**Calculated densities of states near the Fermi level for crystals of space group R-3m**

Below you will find 12 crystals of space group R-3m. Their densities of states near the Fermi level were calculated with vdW-DF-C09, and SIESTA 5.4.2 was the program used. As a preparation step, all crystal structures were relaxed with r2SCAN. Strictly speaking, the mean atomic mass is not a result of these calculations but a value that follows from the formula.

| crystal | DOS within 0.2 eV of the Fermi level (states/eV per atom) | mean atomic mass (u) |
|---|---|---|
| Ti4C3O | 0.369 | 30.44 |
| V4C3O | 0.512 | 31.98 |
| Sc3N2 | 0.602 | 32.58 |
| Mn4C3O | 0.717 | 33.97 |
| Zr4C3O | 0.337 | 52.12 |
| Sn4C3O | 0.219 | 65.86 |
| Ta2WB6 | 0.362 | 67.84 |
| Zr2Hf2C3N | 0.148 | 73.68 |
| Hf4C3O | 0.283 | 95.75 |
| Lu3N2 | 0.545 | 110.58 |
| Sb3Te2 | 0.543 | 124.10 |
| Ir | 1.080 | 192.22 |

Looking down the column, Ir has the highest density of states near the Fermi level in the table (1.080 states/eV per atom), while Zr2Hf2C3N has the lowest (0.148 states/eV per atom). Next, look at mean atomic mass against density of states near the Fermi level. Here the values do not follow any clear pattern. Of the crystals listed, 7 contain carbon. Their mean density of states near the Fermi level is 0.369 states/eV per atom, while the others have a mean of 0.626 states/eV per atom.